Calculated maximum shift of a host atom and defect formation energy of nitrogen interstitials

Calculated with PET-OMat-S in UPET, the maximum shift of a host atom and defect formation energy of 14 nitrogen interstitials are set out below.

| crystal | crystal structure | defect | max. shift of a host atom (Å) | defect formation energy (eV) |
|---|---|---|---|---|
| Si3Ge3N8 | Imm2 | N interstitial, cell of 29 atoms | 0.52 | 4.403 |
| ZrSi2 | Fddd | N interstitial, cell of 37 atoms | 0.27 | 0.317 |
| YAl4GaN6 | Cm | N interstitial, cell of 37 atoms | 0.62 | 2.949 |
| Mg4InSb | R-3m | N interstitial, cell of 25 atoms | 2.09 | -0.137 |
| Si | Ia-3 | N interstitial, cell of 33 atoms | 0.78 | -0.093 |
| Ti2AlCu | P4/mmm | N interstitial, cell of 33 atoms | 0.12 | -2.428 |
| ZrHfCu2Si4 | P4mm | N interstitial, cell of 33 atoms | 0.23 | 0.170 |
| In2Ag | I4/mcm | N interstitial, cell of 25 atoms | 0.77 | 1.358 |
| Ni | R-3m | N interstitial, +1.6% biaxial strain in the (111) plane, cell of 28 atoms | 0.07 | 0.364 |
| Sc3AlIn2N6 | P31m | N interstitial, cell of 37 atoms | 0.22 | 3.128 |
| ZrHf2CN2 | P3m1 | N interstitial, cell of 25 atoms | 0.17 | 2.516 |
| ScInN2 | Amm2 | N interstitial, cell of 25 atoms | 0.58 | 3.096 |
| Si3N4 | Fd-3m | N interstitial, cell of 29 atoms | 0.62 | 7.941 |
| MnB2 | P6/mmm | N interstitial, cell of 25 atoms | 0.28 | 4.439 |

The values of maximum shift of a host atom span the interval between the N interstitial in Ni, with 0.07 Å, and the N interstitial in Mg4InSb, with 2.09 Å. There is no evident connection here between maximum shift of a host atom and defect formation energy.